**Mean nearest-neighbour distance, elastic constant C12 and formation energy of crystals that contain scandium**

The table lists mean nearest-neighbour distance, elastic constant C12 and formation energy for 7 crystals that contain scandium, calculated with PBEsol in VASP 6.6.1.

| crystal | structure | mean nearest-neighbour distance (Å) | C12 (GPa) | formation energy (eV/atom) |
|---|---|---|---|---|
| ScPd3 | Cu3Au type | 2.789 | 139 | -0.855 |
| Sc2AgAsSe2 | I-4m2 | 2.579 | 52 | -0.887 |
| Sc2GaInS6 | R3 | 2.482 | 74 | -1.205 |
| MgSc2S4 | spinel | 2.474 | 66 | -1.820 |
| Sc2InBiN4 | P4/mmm | 2.342 | 100 | -0.667 |
| Sc2AsS | R-3m | 2.637 | 50 | -1.720 |
| ScIn2N3 | P-3m1 | 2.284 | 112 | -0.589 |

Elastic constant C12 ranges from 50 GPa for Sc2AsS to 139 GPa for ScPd3. Crystals with a higher formation energy mostly have a higher elastic constant C12 as well. Sc2AgAsSe2 does not fit this trend. Its formation energy is higher than that of Sc2GaInS6 (-0.887 eV/atom against -1.205 eV/atom), yet its elastic constant C12 is lower (52 GPa against 74 GPa). 3 crystals here contain sulfur. Their elastic constant C12 averages 63 GPa, against 101 GPa for the others.